# Calculated density of states near the Fermi level and maximum shift of a host atom of point defects in crystals that contain silicon

Using VASP and PBEsol, we calculated the density of states near the Fermi level and maximum shift of a host atom for 15 point defects in crystals that contain silicon, and the table shows the results.

| crystal | crystal structure | defect | DOS within 0.4 eV of the Fermi level (states/eV per atom) | max. shift of a host atom (Å) |
|---|---|---|---|---|
| V3Si | Pm-3n | Si-on-V antisite, cell of 32 atoms | 1.049 | 0.08 |
| ZrPtSi2 | Pmc2_1 | Si vacancy (next to 2 Pt, 4 Si and 4 Zr), cell of 31 atoms | 0.516 | 0.09 |
| ZrHfSi2 | Pmn2_1 | Hf vacancy, cell of 31 atoms | 0.379 | 0.12 |
| HfTi3Si4 | Pm | Si vacancy (site 3 of 4), cell of 31 atoms | 0.532 | 0.12 |
| CoNiSi4 | Pmmn | Co vacancy, cell of 23 atoms | 0.229 | 0.14 |
| Hf2Si2PI | P4mm | Hf vacancy (next to 4 I and 4 Si), cell of 23 atoms | 0.323 | 0.17 |
| NbWMoSi6 | Fmm2 | O interstitial, cell of 28 atoms | 0.241 | 0.21 |
| HfPtSi2 | Pmn2_1 | Hf vacancy, cell of 31 atoms | 0.348 | 0.21 |
| Pt4SiGe3 | Pm | Pt vacancy (site 3 of 4), cell of 31 atoms | 0.282 | 0.23 |
| CeFeSi | P4/nmm | Ce-on-Fe antisite, cell of 24 atoms | 2.207 | 0.36 |
| Si4Ge5Sn | R3m | Si vacancy (site 1 of 4), cell of 29 atoms | 0.206 | 0.47 |
| Si2GeC | Pm | Ge vacancy (site 2 of 2), cell of 31 atoms | 0.202 | 0.53 |
| Si5GeSnC5 | P3m1 | C vacancy (site 3 of 5), cell of 35 atoms | 0.217 | 0.76 |
| Si4Ge2SnC3 | R3m | C vacancy (next to 4 Si), cell of 29 atoms | 0.192 | 1.44 |
| Si2Sn3 | R-3m | Si vacancy (next to 4 Sn), cell of 29 atoms | 0.229 | 1.83 |

- The Ce-on-Fe antisite in CeFeSi has the highest density of states near the Fermi level in the table, at 2.207 states/eV per atom, and the C vacancy in Si4Ge2SnC3 the lowest, at 0.192 states/eV per atom.
- There is a clear tendency here for a larger maximum shift of a host atom to come with a lower density of states near the Fermi level.
- The Ce-on-Fe antisite in CeFeSi and the Co vacancy in CoNiSi4 go against this trend. The Ce-on-Fe antisite in CeFeSi has the larger maximum shift of a host atom (0.36 Å against 0.14 Å), yet its density of states near the Fermi level is higher, at 2.207 states/eV per atom against 0.229 states/eV per atom.